The table below covers 13 crystals that contain gallium. The density of states near the Fermi level and Fermi velocity in it were calculated with LDA, using VASP. Before these calculations, the crystal structures had already been relaxed with PBEsol. The mean atomic mass column is just worked out from the formula of each crystal.

```
crystal   structure  DOS within 0.2 eV of the Fermi level (states/eV per atom)  mean Fermi velocity (×10⁵ m/s)  mean atomic mass (u)
Hf2GaRh        Pmmm                                                       0.84                            3.87                 132.4
Ta2AlGa        Pmmm                                                       0.39                            5.63                 114.7
GaInSb2          Cm                                                       0.39                            9.02                 107.0
GaAgTeSe       P3m1                                                       0.37                            6.51                  96.0
GaSb          I-4m2                                                       0.39                           12.08                  95.7
Zr2GaRh        Pmmm                                                       0.89                            3.62                  88.8
LaMnGa2      P4/mmm                                                       1.00                            2.56                  83.3
Mn2GaRh      P4/mmm                                                       0.96                            2.44                  70.6
Ti2GaRh        Pmmm                                                       1.02                            2.85                  67.1
GaFe3         Fm-3m                                                       0.90                            2.30                  59.3
Mn3Ga        I4/mmm                                                       1.05                            2.44                  58.6
AlGa           R-3m                                                       0.41                           13.77                  48.4
AlGa           C2/m                                                       0.39                           12.74                  48.4
```

A crystal with a higher density of states near the Fermi level here usually has a lower Fermi velocity, though it isn't a strict rule. Against the trend, AlGa (R-3m) has a higher density of states near the Fermi level than GaAgTeSe, 0.41 states/eV per atom against 0.37 states/eV per atom, and a Fermi velocity that is higher, 13.77 ×10⁵ m/s against 6.51 ×10⁵ m/s. Another case of the same kind is Ti2GaRh next to GaFe3. Here Ti2GaRh sits at 1.02 states/eV per atom in density of states near the Fermi level and GaFe3 at 0.90 states/eV per atom, so Ti2GaRh is the one whose density of states near the Fermi level is higher. Even so, Ti2GaRh has a Fermi velocity of 2.85 ×10⁵ m/s, which is higher than the 2.30 ×10⁵ m/s of GaFe3. Take Ti2GaRh 2.85 ×10⁵ m/s, Zr2GaRh 3.62 ×10⁵ m/s, Hf2GaRh 3.87 ×10⁵ m/s. Only one element changes, down the group, and the Fermi velocity climbs step by step.